The mean nearest-neighbour distance and maximum atomic spin moment of 9 films with (110) faces were calculated with PBE in GPAW, and the results are collected in the following table.

```
crystal	crystal structure	film	mean nearest-neighbour distance (Å)	max. spin moment of an atom (μB)
MnInNi2(110)	Heusler	4.3 Å	2.5079	3.619
Fe2CoPd(110)	P4/mmm	3.9 Å	2.4205	2.954
Fe3Co(110)	Fm-3m	8.0 Å	2.4326	2.750
AlFeCo2(110)	P4/mmm	4.0 Å	2.4010	2.749
FeCoNi2B2(110)	Fmm2	5.4 Å	2.0322	2.623
NbMn2Al(110)	Heusler	6.4 Å	2.5780	2.501
AlFe3(110)	Fm-3m	6.1 Å	2.4638	2.432
Li3Al2Fe3(110)	–	8 Å, Li at the surface	2.5185	2.190
AlCoCu(110)	half-Heusler	3.9 Å	2.3952	1.090
```

Maximum atomic spin moment and mean nearest-neighbour distance do not appear to be related in any clear way here. Among these crystals, NbMn2Al(110) has the largest mean nearest-neighbour distance (2.5780 Å) and FeCoNi2B2(110) the smallest mean nearest-neighbour distance (2.0322 Å).